Listed here are 15 crystals with the half-Heusler structure that contain antimony together with their band gaps. The values come from r2SCAN calculations run in GPAW. These calculations start from structures that had already been relaxed with PBEsol. The mean atomic mass comes from the formula of each crystal rather than from the calculations.

| crystal | band gap (eV) | mean atomic mass (u) |
|---|---|---|
| ZrCoSb | 1.240 | 90.64 |
| ScPtSb | 0.749 | 120.60 |
| VFeSb | 0.621 | 76.18 |
| VRuSb | 0.450 | 91.26 |
| YNiSb | 0.420 | 89.79 |
| VOsSb | 0.408 | 120.98 |
| ScNiSb | 0.371 | 75.14 |
| ScPdSb | 0.350 | 91.05 |
| MgCuSb | 0.000 | 69.87 |
| HfCoSb | 0.000 | 119.73 |
| MnIrSb | 0.000 | 122.97 |
| MnCoSb | 0.000 | 78.54 |
| MgAgSb | 0.000 | 84.64 |
| ZnNiSb | 0.000 | 81.94 |
| MnNiSb | 0.000 | 78.46 |

The band gap changes direction along the group series ScNiSb 0.371 eV, ScPdSb 0.350 eV, ScPtSb 0.749 eV. No clear trend links the mean atomic mass to the band gap in the data shown. For ZrCoSb and YNiSb, the mean atomic mass is almost the same (90.64 u against 89.79 u), whereas the band gap differs clearly (1.240 eV against 0.420 eV).